Longitudinal speed of sound and maximum zone-centre phonon frequency without LO shift of crystals of space group P-4m2

This table holds calculated longitudinal speed of sound and maximum zone-centre phonon frequency without LO shift for 18 crystals of space group P-4m2. The method is SevenNet-0, and the program is SevenNet.

| crystal | longitudinal speed of sound (km/s) | max. phonon at Γ, no LO shift (cm⁻¹) |
|---|---|---|
| CuBiTe2 | 2.682 | 154.5 |
| CuPTe2 | 2.917 | 251.2 |
| CuSbTe2 | 2.926 | 158.9 |
| Gd2AuSb4 | 3.085 | 151.7 |
| GaInAs2 | 3.808 | 215.8 |
| La2FeMoSi2 | 3.987 | 366.2 |
| ZrHf3Se8 | 4.028 | 188.2 |
| Mg2CuAgAs2 | 4.039 | 228.8 |
| Al2SbAs | 4.663 | 315.7 |
| TaCo3Ru3Mo | 4.721 | 190.6 |
| GaInP2 | 4.863 | 311.4 |
| Al3CuAs2Se2 | 5.011 | 358.8 |
| Fe3Co2Ni7 | 5.137 | 272.6 |
| ZnCuO2 | 5.477 | 451.4 |
| YGaN2 | 5.558 | 510.1 |
| ZrNbO4 | 5.748 | 534.6 |
| MoSiC2 | 6.683 | 684.6 |
| NbSiC2 | 6.846 | 689.5 |

Crystals with a higher longitudinal speed of sound mostly have a higher maximum zone-centre phonon frequency without LO shift too. Compare ZrHf3Se8 and CuPTe2. The longitudinal speed of sound of ZrHf3Se8 is higher, 4.028 km/s against 2.917 km/s, but its maximum zone-centre phonon frequency without LO shift is lower: 188.2 cm⁻¹ against 251.2 cm⁻¹.

The maximum zone-centre phonon frequency without LO shift ranges from 151.7 cm⁻¹ for Gd2AuSb4 up to 689.5 cm⁻¹ for NbSiC2. If we group by whether the crystals contain silicon, the 3 that do average 580.1 cm⁻¹ in maximum zone-centre phonon frequency without LO shift, and the others 286.3 cm⁻¹.